### Density, formation energy and mean nearest-neighbour distance in a set of crystals that contain sulfur

The table gives the density, formation energy and mean nearest-neighbour distance of 12 crystals that contain sulfur, all of which I computed at the PBE level using the unnamed plane-wave code.

```
crystal             density (g/cm³)  formation energy (eV/atom)  mean nearest-neighbour distance (Å)
In8TeSeS6 (Cm)                  4.9                       -0.47                               2.5812
ZnCuS2 (P3m1)                   4.2                       -0.48                               2.3011
MgZnCd2S4 (Pmmm)                4.8                       -0.71                               2.6601
MnZnS2 (Cm)                     3.7                       -0.72                               2.3491
Sc2HgS4 (P-42m)                 3.7                       -1.21                               2.4776
ZnHg2Te2S (Cm)                  6.8                       -0.27                               2.5544
MgAu2SiS4 (Pmn2_1)              5.1                       -0.55                               2.2436
Ga3InS6 (R3)                    4.3                       -0.50                               2.4292
ZnCrAlS4 (Imma)                 3.6                       -0.91                               2.3701
Sn3TeS2 (P-3m1)                 5.5                       -0.36                               2.9797
In2Ni3S2 (R-3m)                 6.7                       -0.42                               2.3318
Cu2HgSnS4 (I-42m)               5.4                       -0.30                               2.3790
```

As a rule, though not without exceptions, the crystals with a higher density are also those whose formation energy is higher. An exception: MgZnCd2S4 has a higher density than ZnCuS2 (4.8 g/cm³ against 4.2 g/cm³), yet its formation energy of -0.71 eV/atom is lower than the -0.48 eV/atom of ZnCuS2.